Each of the 6 films with (010) faces that contain nitrogen in the table was calculated with PBEsol in GPAW 26.7.0, and the columns give the mean nearest-neighbour distance, density of states near the Fermi level and surface energy that came out.

\begin{tabular}{lrrrrr}
\hline
crystal & crystal structure & film & mean nearest-neighbour distance (Å) & DOS within 0.2 eV of the Fermi level (states/eV per atom) & surface energy (J/m²) \\
\hline
HfTaCrN3(010) & Imm2 & 8.7 Å & 2.093 & 0.29 & 1.2 \\
HfTiCrN3(010) & Imm2 & 4.3 Å & 2.083 & 0.42 & 1.4 \\
TiAl2N3(010) & Pmmn & 8.2 Å & 2.003 & 0.14 & 1.6 \\
Ti2CN(010) & Cmmm & 4.2 Å & 2.066 & 0.38 & 1.8 \\
Ti3MoN2(010) & Imm2 & 4.1 Å & 2.005 & 0.99 & 2.0 \\
Hf3TiN2(010) & Amm2 & 7.5 Å & 2.141 & 0.86 & 2.6 \\
\hline
\end{tabular}

Among these crystals, TiAl2N3(010) has the lowest density of states near the Fermi level, 0.14 states/eV per atom, while Ti3MoN2(010) has the highest density of states near the Fermi level, 0.99 states/eV per atom. Most crystals with a higher surface energy also show a higher density of states near the Fermi level, but this holds as a tendency rather than a rule. The tendency does not hold for TiAl2N3(010) and HfTaCrN3(010). The surface energy of TiAl2N3(010) is higher, 1.6 J/m² compared with 1.2 J/m², but its density of states near the Fermi level, 0.14 states/eV per atom, is lower than that of HfTaCrN3(010), 0.29 states/eV per atom.